Results for crystals of three elements: minimum direct gap, minimum optical phonon frequency and mean nearest-neighbour distance

The table gives minimum direct gap, minimum optical phonon frequency and mean nearest-neighbour distance for 6 crystals of three elements, calculated with PBE+rVV10L in VASP 6.6.1.

```
crystal,structure,minimum direct gap (eV),min. optical phonon at Γ (cm⁻¹),mean nearest-neighbour distance (Å)
HgHF,half-Heusler,1.3,-317.3,2.3780
SiCO4,F-43m,5.6,-220.6,1.4104
PbZrO3,cubic perovskite,2.4,-123.8,2.2591
HfPbO3,cubic perovskite,2.4,-103.0,2.2411
Cs2PdC2,P-3m1,1.7,26.6,2.2350
FeSeS,Pmn2_1,1.0,159.6,2.2731
```

HgHF has the largest mean nearest-neighbour distance in the table, at 2.3780 Å, and SiCO4 the smallest, at 1.4104 Å. On the whole, the mean nearest-neighbour distance is smaller where the minimum direct gap is larger. Not every pair follows the tendency. PbZrO3 has a larger minimum direct gap than Cs2PdC2 (2.4 eV and 1.7 eV), but its mean nearest-neighbour distance is larger (2.2591 Å and 2.2350 Å).

Any negative value among the phonon frequencies marks an imaginary mode, and so an unstable structure in this form.